We calculated the mean nearest-neighbour distance and net spin moment per atom of 7 crystals that contain silicon with PBEsol, running the calculations in the unnamed plane-wave code. The table gathers the results. One column needs no calculation at all: the mean atomic mass comes straight from the formula.

```
crystal     structure  mean atomic mass (u)  mean nearest-neighbour distance (Å)  net moment per atom (μB)
Er2Si2O7         C2/m                 45.70                                 1.74                       0.5
Mn2SiGe          P2_1                 52.65                                 2.30                       0.5
La2MnFeSi2      P-4m2                 74.13                                 2.57                       0.3
AlCo2Si          P2_1                 43.23                                 2.30                       0.2
CrIr3Si4           R3                 92.62                                 2.37                       0.1
HfCoNiSi2       I-4m2                 70.46                                 2.36                       0.1
HfVW2Si4           Pm                 88.68                                 2.48                       0.1
```

The largest mean nearest-neighbour distance belongs to La2MnFeSi2 (2.57 Å), the smallest to Er2Si2O7 (1.74 Å). There is a tendency here, though not a strict law. A larger mean nearest-neighbour distance generally goes with a higher mean atomic mass.

Not every pair follows this rule. La2MnFeSi2 has a larger mean nearest-neighbour distance than CrIr3Si4 (2.57 Å against 2.37 Å), yet its mean atomic mass is lower: 74.13 u against 92.62 u. For CrIr3Si4, the mean nearest-neighbour distance is 2.37 Å and the mean atomic mass is 92.62 u. For HfCoNiSi2, the mean nearest-neighbour distance is 2.36 Å, close to that of CrIr3Si4, but the mean atomic mass is 70.46 u.